**Table of work function, surface energy and maximum atomic spin moment for films with (0001) faces**

For 10 films with (0001) faces, the work function, surface energy and maximum atomic spin moment given below were calculated with PBEsol using GPAW.

| crystal | crystal structure | film | work function (eV) | surface energy (J/m²) | max. spin moment of an atom (μB) |
|---|---|---|---|---|---|
| CrSn2(0001) | P6_222 | 12.4 Å | 4.191 | 0.6 | 3.155 |
| Fe3Sn(0001) | P6_3/mmc | 4.3 Å | 4.615 | 1.6 | 2.426 |
| Mn3Sn(0001) | P6_3/mmc | 4.2 Å | 4.569 | 1.9 | 2.383 |
| LiFe6Ge4(0001) | R-3m | 19.2 Å | 4.902 | 1.7 | 1.933 |
| VAlO3(0001) | R-3 | 4.5 Å | 3.428 | 1.7 | 1.660 |
| VSi2(0001) | P6_222 | 8.5 Å | 4.197 | 2.3 | 0.895 |
| TiOF(0001) | R-3m | 5.8 Å | 3.949 | 0.2 | 0.810 |
| Co3W(0001) | P6_3/mmc | 6.1 Å | 5.215 | 3.2 | 0.739 |
| Ni(0001) | hcp | 10.0 Å | 5.253 | 2.2 | 0.706 |
| Co3Mo(0001) | P6_3/mmc | 8.1 Å | 5.190 | 3.0 | 0.634 |

Where the surface energy is higher, the work function is usually larger too. One departure from the trend concerns VSi2(0001) and LiFe6Ge4(0001). The surface energy is 2.3 J/m² for VSi2(0001) and 1.7 J/m² for LiFe6Ge4(0001), while the work function is 4.197 eV and 4.902 eV respectively, so the work function of VSi2(0001) is smaller. Of all entries, the highest surface energy belongs to Co3W(0001) (3.2 J/m²) and the lowest surface energy to TiOF(0001) (0.2 J/m²).